**Results for crystals that contain oxygen: mean nearest-neighbour distance and isotopically pure lattice thermal conductivity at 300 K**

For 10 crystals that contain oxygen, the mean nearest-neighbour distance and isotopically pure lattice thermal conductivity at 300 K were calculated with PET-OMat-S, using UPET 0.3.1, and are collected in the following table.

| crystal | structure | mean nearest-neighbour distance (Å) | lattice thermal conductivity at 300 K, single isotopes (W/(m K)) |
|---|---|---|---|
| Ba2SnO4 | I4/mmm | 2.2624 | 3.95 |
| KAlC2O6 | R-3 | 1.5049 | 4.88 |
| AsO2 | C2/c | 1.8688 | 5.70 |
| CaSiO3 | R-3c | 1.7484 | 5.74 |
| Ba2TaAlO6 | Fm-3m | 2.1711 | 6.72 |
| Zn2SiO4 | spinel | 1.8063 | 6.99 |
| Ta2O5 | Cmmm | 1.9494 | 10.00 |
| GaBO3 | R-3c | 1.5141 | 12.63 |
| ZnGa2O4 | spinel | 2.0082 | 18.46 |
| BeO | wurtzite | 1.6599 | 303.32 |

No clear tendency is found when the mean nearest-neighbour distance is compared with the isotopically pure lattice thermal conductivity at 300 K in this set.